Calculations with PET-OMAD-S+D3(BJ) in UPET give the mean nearest-neighbour distance, interlayer binding energy and layer spacing of the 15 sheets that contain selenium shown in the table.

```
crystal                             form  mean nearest-neighbour distance (Å)  binding energy of the two layers (J/m²)  layer spacing (Å)
Bi2Te2Se         turned 180°, Te over Se                                3.010                                     0.64               9.88
Y2Te2Se              parallel, Te over Y                                2.928                                     0.58               9.84
Sb2TeSe2            parallel, Se over Se                                2.839                                     0.39              10.34
Sb2TeSeS         turned 180°, Te over Sb                                2.824                                     0.64               9.50
ScBiTeSe2           parallel, Te over Se                                2.798                                     0.45              10.27
InSe          parallel, Se over a hollow                                2.626                                     0.49               8.06
SnSeS                parallel, S over Se                                2.613                                     0.31               6.51
In2SeS               parallel, S over Se                                2.567                                     0.30               8.68
GaInSe2    turned 180°, Se over a hollow                                2.537                                     0.49               7.84
ZnSnSe2          turned 180°, Se over Se                                2.529                                     0.36               8.26
MoSe2            turned 180°, Se over Se                                2.503                                     0.58               6.80
PtSe2               parallel, Se over Se                                2.486                                     0.47               5.90
GaSe                parallel, Se over Se                                2.429                                     0.33               8.34
MoSeS             turned 180°, Se over S                                2.423                                     0.60               6.59
SiSeS               parallel, Se over Se                                2.351                                     0.51               5.72
```

In general, the larger the mean nearest-neighbour distance, the larger the layer spacing, although the trend is not strict. An exception: SnSeS has a larger mean nearest-neighbour distance than GaSe (2.613 Å and 2.429 Å), but the layer spacing of SnSeS, 6.51 Å, is smaller than that of GaSe, 8.34 Å.